Calculated values of volume per atom, median optical transition energy and density for crystals that contain cadmium

We calculated the volume per atom, median optical transition energy and density of 14 crystals that contain cadmium with PBEsol in VASP. The table reports the results.

```
crystal            structure  volume per atom (Å³)  median optical transition energy (eV)  density (g/cm³)
RbCdF3      cubic perovskite                 17.29                                   13.0              4.9
CsCdF3      cubic perovskite                 17.88                                   12.6              5.6
NaCdF3      cubic perovskite                 16.66                                   10.5              3.8
Mg4ZnCdO6              P-3m1                 10.01                                    9.0              5.1
Mg5CdO6                P-6m2                 11.99                                    8.8              3.8
CdCN2                   R-3m                 13.11                                    6.6              4.8
ZnCdC2N4                R-3m                 11.78                                    6.5              4.5
CdS                rock salt                 19.74                                    4.4              6.1
CdCu2SiSe4             I-42m                 22.00                                    3.7              5.5
CdSiAs2                I-42d                 23.78                                    3.2              5.1
CdCu2SiTe4             I-42m                 27.35                                    3.1              5.9
CdCu2SiTe4               I-4                 27.43                                    2.9              5.9
CdCu2SiTe4              Ama2                 27.41                                    2.8              5.9
CdCu2SiTe4              Aem2                 27.40                                    2.7              5.9
```

Of all crystals in the table, RbCdF3 has the highest median optical transition energy, at 13.0 eV. The lowest median optical transition energy belongs to CdCu2SiTe4 (Aem2), at 2.7 eV. As a rule, a larger volume per atom goes with a lower median optical transition energy, though the rule need not hold for every pair. CsCdF3 and ZnCdC2N4 form an exception. The volume per atom of CsCdF3 (17.88 Å³) is larger than that of ZnCdC2N4 (11.78 Å³). Even so, the median optical transition energy of CsCdF3 (12.6 eV) is higher than that of ZnCdC2N4 (6.5 eV). A mean median optical transition energy of 12.0 eV holds for the 3 crystals that contain fluorine. The rest have a mean of 4.9 eV.